Data for crystals of space group C2/m: volume per atom and density

The 9 crystals of space group C2/m below are listed with their volume per atom and density, computed by PET-OMat-S in UPET 0.3.1. The mean atomic mass is fixed by the formula and does not depend on the calculations.

| crystal | mean atomic mass (u) | volume per atom (Å³) | density (g/cm³) |
|---|---|---|---|
| Au5Pt | 196.7 | 17.5 | 18.7 |
| AgAuPt2 | 173.8 | 16.5 | 17.5 |
| Zn5Ni4Pt | 75.7 | 12.6 | 10.0 |
| Ti3Co4Ag | 60.9 | 13.2 | 7.7 |
| BaSb2 | 127.0 | 37.5 | 5.6 |
| Cs2LaYZn2Te6 | 115.8 | 39.2 | 4.9 |
| MgMnO2 | 27.8 | 10.6 | 4.4 |
| Zn2CdC3N6 | 30.3 | 11.9 | 4.2 |
| Ti3Al8 | 32.7 | 16.0 | 3.4 |

Of the crystals listed, Cs2LaYZn2Te6 has the largest volume per atom (39.2 Å³) and MgMnO2 the smallest (10.6 Å³). The table shows a broad positive relation between volume per atom and mean atomic mass: a larger volume per atom usually accompanies a higher mean atomic mass.

An exception is Cs2LaYZn2Te6: its volume per atom is larger than that of Au5Pt (39.2 Å³ against 17.5 Å³), yet its mean atomic mass is lower (115.8 u against 196.7 u). Another exception concerns Ti3Al8 and Zn5Ni4Pt. Although Ti3Al8 has a larger volume per atom than Zn5Ni4Pt (16.0 Å³ against 12.6 Å³), its mean atomic mass is lower: 32.7 u against 75.7 u.